### Crystals that contain titanium: density and volume per atom

The density and volume per atom of 9 crystals that contain titanium are given in the table below. None of these values is measured: each was calculated with PBEsol in VASP 6.6.1.

| crystal | density (g/cm³) | volume per atom (Å³) |
|---|---|---|
| Ti3Ni3O8 (R-3m) | 5.169 | 10.273 |
| Hf3Ti2TaN6 (C2/m) | 11.707 | 10.593 |
| MgTi2O4 (spinel) | 4.080 | 10.700 |
| TiAlNi6 (Pmm2) | 7.950 | 11.149 |
| Ti3V3Al2C4 (P3m1) | 4.784 | 11.526 |
| TiCu9Pt2 (P4/mmm) | 11.235 | 12.439 |
| TiNi (P4/nmm) | 6.739 | 13.130 |
| Ba3TiSn2O9 (P4/mmm) | 6.879 | 13.538 |
| HfTiSe4 (Cmmm) | 6.357 | 23.608 |

The volume per atom is largest for HfTiSe4, at 23.608 Å³, and smallest for Ti3Ni3O8, at 10.273 Å³. No clear trend links the density to the volume per atom in this set of results. The density of a crystal can be found by dividing its mean atomic mass by its volume per atom. If the mass is in u and the volume in Å³, the result is multiplied by 1.6605 to convert it to g/cm³. With nearly equal volume per atom, 10.593 Å³ for Hf3Ti2TaN6 and 10.700 Å³ for MgTi2O4, the two crystals still have a clearly different density, 11.707 g/cm³ and 4.080 g/cm³.